Minimum optical phonon frequency, band gap, formation energy and maximum zone-centre phonon frequency without LO shift for a set of crystals of 5 elements

For 6 crystals of 5 elements, the minimum optical phonon frequency, band gap, formation energy and maximum zone-centre phonon frequency without LO shift were calculated with rev-vdW-DF2, using CP2K, and are given in the following table.

```
crystal	min. optical phonon at Γ (cm⁻¹)	band gap (eV)	formation energy (eV/atom)	max. phonon at Γ, no LO shift (cm⁻¹)
Cs2GeSnBr2Cl4 (I4/mmm)	-71	0.678	-1.54	231.66
Cs2CdSnBr2Cl4 (I4/mmm)	-38	1.573	-1.61	241.71
Cs2BaSnBr2Cl4 (I4/mmm)	-58	3.261	-1.96	245.66
CsRbTlSbCl6 (F-43m)	-52	1.347	-1.51	258.05
CsRbTlBiCl6 (F-43m)	-54	1.872	-1.56	262.29
CsRbYTlCl6 (F-43m)	-57	3.955	-2.12	289.23
```

The highest formation energy in the table belongs to CsRbTlSbCl6, with -1.51 eV/atom, and the lowest to CsRbYTlCl6, with -2.12 eV/atom. A larger band gap goes, as a rule, with a lower formation energy. The tendency does not hold for CsRbTlSbCl6 and Cs2GeSnBr2Cl4. With a band gap of 1.347 eV, CsRbTlSbCl6 exceeds Cs2GeSnBr2Cl4 (0.678 eV), but the formation energy of CsRbTlSbCl6, -1.51 eV/atom, is higher than that of Cs2GeSnBr2Cl4, -1.54 eV/atom.

A negative entry in the table is to be read as an imaginary frequency. It follows that the corresponding structure does not represent a stable form.